Table of formation energy, lattice parameter a and density for crystals with the cubic Laves structure

The calculations used PBE as implemented in SIESTA 5.4.2. They were carried out for 17 crystals with the cubic Laves structure. The table gives the resulting formation energy, lattice parameter a and density. The mean atomic mass was taken from the formula. The calculations do not affect it.

<table>
<tr><th>crystal</th><th>formation energy (eV/atom)</th><th>a (Å)</th><th>density (g/cm³)</th><th>mean atomic mass (u)</th></tr>
<tr><td>SrMg2</td><td>-0.151</td><td>9.1022</td><td>2.40</td><td>45.41</td></tr>
<tr><td>MgZn2</td><td>-0.157</td><td>7.3060</td><td>5.28</td><td>51.69</td></tr>
<tr><td>NaAg2</td><td>-0.100</td><td>8.0606</td><td>6.06</td><td>79.58</td></tr>
<tr><td>ZrV2</td><td>0.042</td><td>7.3681</td><td>6.41</td><td>64.37</td></tr>
<tr><td>ScNi2</td><td>-0.499</td><td>6.8982</td><td>6.57</td><td>54.11</td></tr>
<tr><td>CaPd2</td><td>-0.736</td><td>7.7237</td><td>7.29</td><td>84.31</td></tr>
<tr><td>SrRh2</td><td>-0.307</td><td>7.7610</td><td>8.34</td><td>97.81</td></tr>
<tr><td>TaV2</td><td>-0.108</td><td>7.1427</td><td>10.31</td><td>94.28</td></tr>
<tr><td>HfZn2</td><td>-0.272</td><td>7.3110</td><td>10.51</td><td>103.08</td></tr>
<tr><td>V2W</td><td>-0.047</td><td>7.0057</td><td>11.04</td><td>95.24</td></tr>
<tr><td>TaZn2</td><td>-0.152</td><td>7.0800</td><td>11.67</td><td>103.90</td></tr>
<tr><td>CaIr2</td><td>-0.449</td><td>7.5905</td><td>12.90</td><td>141.51</td></tr>
<tr><td>SrPt2</td><td>-0.883</td><td>7.8821</td><td>12.96</td><td>159.26</td></tr>
<tr><td>SrIr2</td><td>-0.273</td><td>7.7550</td><td>13.45</td><td>157.35</td></tr>
<tr><td>ZrW2</td><td>-0.136</td><td>7.6581</td><td>13.57</td><td>152.97</td></tr>
<tr><td>ScIr2</td><td>-0.720</td><td>7.4040</td><td>14.05</td><td>143.13</td></tr>
<tr><td>LaIr2</td><td>-0.698</td><td>7.7436</td><td>14.97</td><td>174.45</td></tr>
</table>

The lattice parameters a and the formation energies of these crystals appear unrelated. Sorted by lattice parameter a, the table starts with ScNi2 at 6.8982 Å. It ends with SrMg2 at 9.1022 Å. A similar lattice parameter a does not imply a similar formation energy. CaPd2 has 7.7237 Å and SrIr2 has 7.7550 Å. The formation energies are -0.736 eV/atom and -0.273 eV/atom. The 4 crystals that contain strontium have a mean lattice parameter a of 8.1251 Å. The others have a mean of 7.4071 Å.